### Crystals of space group P-62m: density of states near the Fermi level and mean nearest-neighbour distance

The density of states near the Fermi level and mean nearest-neighbour distance given here for 14 crystals of space group P-62m are computed values. They come from r2SCAN calculations carried out with GPAW 26.7.0. The column for mean atomic mass needs no calculation. The formula of each crystal determines it.

\begin{tabular}{lrrr}
\hline
crystal & DOS within 0.2 eV of the Fermi level (states/eV per atom) & mean atomic mass (u) & mean nearest-neighbour distance (Å) \\
\hline
TiCrP & 0.490 & 43.6 & 2.40 \\
Hf2P & 0.614 & 129.3 & 2.69 \\
TaAs & 0.400 & 127.9 & 2.52 \\
GaPt2 & 0.442 & 153.3 & 2.63 \\
Hf5Cd & 0.672 & 167.5 & 3.11 \\
NbCoSi & 0.761 & 60.0 & 2.44 \\
MnFeP & 0.298 & 47.3 & 2.34 \\
HfGaNi & 0.278 & 102.3 & 2.56 \\
MnFeAs & 0.374 & 61.9 & 2.44 \\
Sc3TiO6 & 0.428 & 27.9 & 1.97 \\
Ti3Co3Si2Pb & 0.729 & 64.9 & 2.39 \\
ZrO & 0.029 & 53.6 & 2.18 \\
HfReSi & 0.245 & 130.9 & 2.58 \\
LuPtSn & 0.297 & 162.9 & 2.84 \\
\hline
\end{tabular}

The mean nearest-neighbour distance generally increases with the mean atomic mass. This holds for most, though not necessarily all, of the crystals. An example against the trend is Ti3Co3Si2Pb. Its mean atomic mass of 64.9 u exceeds the 60.0 u of NbCoSi. Its mean nearest-neighbour distance of 2.39 Å is nonetheless smaller than that of NbCoSi, which is 2.44 Å. The tendency also fails for ZrO compared with TiCrP. The mean atomic mass is 53.6 u for ZrO and 43.6 u for TiCrP, so ZrO has the higher mean atomic mass. The mean nearest-neighbour distance is 2.18 Å for ZrO and 2.40 Å for TiCrP, so that of ZrO is smaller.